Values of band gap, density and effective hole mass for crystals that contain yttrium

The following table covers 6 crystals that contain yttrium. It shows their calculated band gap, density and effective hole mass, obtained with PW91 in GPAW 26.7.0.

| crystal | band gap (eV) | density (g/cm³) | hole mass (mₑ) |
|---|---|---|---|
| YScAlN3 (P3m1) | 0.41 | 4.89 | 0.43 |
| Na2YTe2F (Cmmm) | 0.95 | 3.94 | 0.68 |
| YAl3Ga2N6 (P3m1) | 2.08 | 4.44 | 1.04 |
| Y2ScAlO6 (P4/mmm) | 2.45 | 5.00 | 0.85 |
| YGaO3 (R-3c) | 3.57 | 6.00 | 1.08 |
| Y2AlGaO6 (R-3) | 4.59 | 5.64 | 1.04 |

For the density, the two ends of the range are YGaO3 and Na2YTe2F. YGaO3 sits at the top with 6.00 g/cm³, and Na2YTe2F sits at the bottom with 3.94 g/cm³. Sorting the rows by band gap reveals a pattern. Crystals whose band gap is larger tend to have a density that is higher, though not in every case. Na2YTe2F and YScAlN3 go against this tendency. Na2YTe2F has the larger band gap of the two (0.95 eV and 0.41 eV), but its density of 3.94 g/cm³ is lower than that of YScAlN3, which is 4.89 g/cm³. Of the crystals in the table, 3 contain oxygen. These have a mean density of 5.55 g/cm³. The other crystals have a mean of 4.42 g/cm³.

PW91 usually gives band gaps that are smaller than those found by measurement.